The shear modulus, minimum optical phonon frequency and elastic constant C13 of crystals of space group R-3m

In the following table I have gathered the shear modulus, minimum optical phonon frequency and elastic constant C13 of 8 crystals of space group R-3m, which were obtained from EAM calculations carried out in LAMMPS 22 Jul 2025.

| crystal | shear modulus (GPa) | min. optical phonon at Γ (cm⁻¹) | C13 (GPa) |
|---|---|---|---|
| Ta2Mo3 | 98.07 | 128.72 | 160 |
| Fe2Ni5 | 76.60 | 58.09 | 110 |
| Zr2FeCu3 | 65.81 | 101.06 | 90 |
| PdPt3 | 63.44 | 52.52 | 218 |
| Ni3Pd2 | 50.86 | 57.21 | 97 |
| FeNi4Au2 | 40.57 | 33.60 | 90 |
| Al2Co2Cu | 36.95 | 71.35 | 58 |
| CuAg | 34.32 | 90.27 | 81 |

At 218 GPa, the elastic constant C13 of PdPt3 is the highest in the table, whereas Al2Co2Cu has the lowest elastic constant C13, with 58 GPa. There is a tendency in the table for a higher elastic constant C13 to go together with a higher shear modulus, even if not every crystal fits it. An example that breaks the trend is PdPt3, whose elastic constant C13 of 218 GPa is higher than the 110 GPa of Fe2Ni5, but whose shear modulus of 63.44 GPa is lower than the 76.60 GPa of Fe2Ni5. Taking only the 3 crystals that contain copper, the mean elastic constant C13 is 76 GPa, while for the remaining crystals it is 135 GPa.